## Mean nearest-neighbour distance and formation energy of crystals that contain mercury from calculation

The table lists the mean nearest-neighbour distance and formation energy of 13 crystals that contain mercury, calculated with PBEsol in VASP 6.6.1.

| crystal | structure | mean nearest-neighbour distance (Å) | formation energy (eV/atom) |
|---|---|---|---|
| HgGeO3 | C2/m | 1.924 | -1.0876 |
| Hg2GePbO6 | R-3 | 2.008 | -0.8893 |
| Cd2Hg2TeO3 | P4/mmm | 2.261 | -0.3207 |
| ZnCd2HgS4 | Pc | 2.423 | -0.5445 |
| Cd5HgS6 | Pm | 2.527 | -0.5442 |
| MgCd4Hg3Se4S4 | P3m1 | 2.542 | -0.5196 |
| Hg2SeS | Pmn2_1 | 2.572 | -0.1783 |
| Hg7Se3S4 | R3m | 2.580 | -0.1763 |
| Cd3HgSe4 | Pm | 2.639 | -0.4617 |
| CdHg4Se5 | I-4m2 | 2.654 | -0.2690 |
| Hg2TeS | Ima2 | 2.704 | 0.0875 |
| HgTe | P6_422 | 2.848 | -0.0764 |
| Cd2Hg2Te3Se | Pmmm | 2.927 | -0.1723 |

The largest mean nearest-neighbour distance in the set belongs to Cd2Hg2Te3Se, at 2.927 Å, while HgGeO3 has the smallest mean nearest-neighbour distance, at 1.924 Å. Where the formation energy is higher, the mean nearest-neighbour distance is usually larger too. Compared with Cd5HgS6, Cd2Hg2TeO3 has a higher formation energy (-0.3207 eV/atom against -0.5442 eV/atom) but a smaller mean nearest-neighbour distance (2.261 Å against 2.527 Å), contrary to the trend.